### Point defects in crystals that contain arsenic: distance to the site's neighbours and change in volume per atom

We consider 9 point defects in crystals that contain arsenic. Their distance to the site's neighbours and change in volume per atom were calculated with UPET 0.3.1 at the PET-OMat-S level and are listed below.

| crystal | crystal structure | defect | mean distance to neighbours (Å) | change in volume (%) |
|---|---|---|---|---|
| B2AsN | C2/m | 12.5% O, +3% biaxial strain in the (010) plane | 1.578 | -0.2 |
| CdAs2O6 | P-31m | Ge-doped, cell of 27 atoms | 1.913 | 0.3 |
| Ga4AsN3 | P-43m | Ge-doped, cell of 32 atoms | 2.061 | 0.3 |
| NbAs | I4_1md | P-doped, cell of 36 atoms | 2.587 | -0.5 |
| Ga5In2As2P5 | R3m | 25% Se | 2.590 | 1.1 |
| Al4AsP3 | Amm2 | 6.25% Pb | 2.658 | 1.9 |
| Ga3Sb2As | I-4m2 | Se-doped, cell of 30 atoms | 2.674 | 1.1 |
| Ga2InAs3 | Cm | 25% Sn, +0.8% biaxial strain in the (10-10) plane | 2.681 | 4.1 |
| GaIn4Sb3As2 | R3m | Sn-doped, cell of 30 atoms | 2.781 | 0.6 |

The change in volume per atom is largest for Ga2InAs3 with 25% Sn, at 4.1 %, and smallest for P-doped NbAs, at -0.5 %. As the distance to the site's neighbours increases, the change in volume per atom mostly increases too.

Not every pair follows this pattern. For Sn-doped GaIn4Sb3As2 the distance to the site's neighbours is 2.781 Å and for Al4AsP3 with 6.25% Pb it is 2.658 Å, so Sn-doped GaIn4Sb3As2 has the larger distance to the site's neighbours, yet the change in volume per atom of Sn-doped GaIn4Sb3As2, 0.6 %, is smaller than the 1.9 % of Al4AsP3 with 6.25% Pb. Separating the 3 crystals that contain indium from the others gives mean changes in volume per atom of 1.9 % and 0.5 %, respectively.